Calculations with PBEsol in VASP provided the distance to the site's neighbours and maximum gap near the Fermi level of the 11 point defects in crystals that contain aluminium listed here.

```
crystal,crystal structure,defect,mean distance to neighbours (Å),max. gap near the Fermi level (eV)
Al6Sb3As2P,P31m,"Sn-doped, cell of 36 atoms",2.7379,0.2
YSc2AlN4,C2,25% Ge,2.1722,0.2
Sc5AlN6,P2/m,10% Mg,2.2665,0.3
Al4AsP3,I-42m,"Sn-doped, −0.5% biaxial strain in the (001) plane, cell of 32 atoms",2.6079,0.3
Al5SbAs2P2,R3m,"Zn-doped, cell of 30 atoms",2.4174,0.4
Al2InN3,P6_3mc,"O-doped, cell of 36 atoms",2.0825,0.6
Al2AsP,Cm,"Zn-doped, −3.6% biaxial strain in the (11-20) plane, cell of 36 atoms",2.3601,0.6
Al5GaAs6,Pmm2,"Sb-doped, cell of 24 atoms",2.6040,1.0
GaAl3As4,P-43m,"In-doped, cell of 32 atoms",2.6080,1.1
AlAgO2,P6_3/mmc,"In-doped, cell of 32 atoms",2.1029,1.4
AlAgS2,I-42d,"Te-doped, cell of 32 atoms",2.6423,1.6
```

Among these crystals, the distance to the site's neighbours is largest for Sn-doped Al6Sb3As2P, at 2.7379 Å, and smallest for O-doped Al2InN3, at 2.0825 Å. A plot of the distance to the site's neighbours against the maximum gap near the Fermi level would show no clear trend for this set. The mean distance to the site's neighbours is 2.1737 Å for the 3 crystals that contain nitrogen and 2.5101 Å for all others.